The table below gives the electron affinity, band gap and ionisation energy of 13 sheets that contain sulfur, all calculated with HSE03 in VASP. The geometries come from a prior relaxation with PBE+D3(BJ).

```
crystal                            form  electron affinity (eV)  band gap (eV)  ionisation energy (eV)
GeSnSe2S2                      3 layers                    5.45            0.7                     6.1
Hf2TiS6                        2 layers                    5.42            1.1                     6.5
Bi2S3                          2 layers                    5.24            1.1                     6.4
SnSeS                      single layer                    5.11            1.4                     6.6
SnS2                           3 layers                    5.03            2.1                     7.1
HfSeS                          4 layers                    5.00            1.1                     6.1
PtS2                           4 layers                    4.91            0.8                     5.7
Sb2S3                          2 layers                    4.71            1.5                     6.2
GaInSeS                        2 layers                    4.36            1.9                     6.2
MoS2       turned 180°, S over a hollow                    4.06            1.7                     5.7
Al2SeS                     single layer                    3.82            2.7                     6.5
WS2                            2 layers                    3.81            1.8                     5.6
GaS        turned 180°, S over a hollow                    3.70            2.6                     6.3
```

- The band gap is largest for Al2SeS (2.7 eV) and smallest for GeSnSe2S2 (0.7 eV).
- As a tendency, a larger band gap goes with a smaller electron affinity.
- Compare SnSeS with PtS2: band gap 1.4 eV against 0.8 eV, electron affinity 5.11 eV against 4.91 eV. The band gap of SnSeS is larger, and still its electron affinity is larger.
- Likewise, the band gap of SnS2 is larger than that of Sb2S3 (2.1 eV and 1.5 eV), yet its electron affinity is larger, with 5.03 eV for SnS2 and 4.71 eV for Sb2S3.